Here are the calculated band gaps of 13 crystals that contain gallium. Method: PBEsol, run in Elk. The structures were relaxed beforehand with r2SCAN. The mean atomic mass is not a calculated result. It follows from the formula.

```
crystal	mean atomic mass (u)	band gap (eV)
GaO (I4/mmm)	42.9	1.480
GaAlP2 (P3m1)	39.7	1.462
Y3ScGa2N6 (C2/m)	44.6	0.835
AlGa2As3 (I-4m2)	65.2	0.817
Ga3As2P (I-4m2)	65.0	0.801
AgGaS2 (P-4m2)	60.4	0.591
GaN (rock salt)	41.9	0.522
GaAs (NiAs type)	72.3	0.000
AlGaIn2Sb4 (P-4m2)	101.7	0.000
GaCo (CsCl type)	64.3	0.000
GaSi (I-4m2)	48.9	0.000
MgGaAu (P-62m)	97.0	0.000
Ga4Sb3P (P-43m)	84.4	0.000
```

A larger band gap tends to go with a lower mean atomic mass. Not all crystals follow this. AlGa2As3 has a larger band gap than GaSi, 0.817 eV against 0.000 eV. Its mean atomic mass, 65.2 u, is still higher than the 48.9 u of GaSi. Y3ScGa2N6 and GaN break the trend too. The band gap is 0.835 eV for Y3ScGa2N6 and 0.522 eV for GaN, so it is larger for Y3ScGa2N6. The mean atomic mass is 44.6 u for Y3ScGa2N6 and 41.9 u for GaN, so Y3ScGa2N6's mean atomic mass is higher.

Measured band gaps are usually larger than those from PBEsol.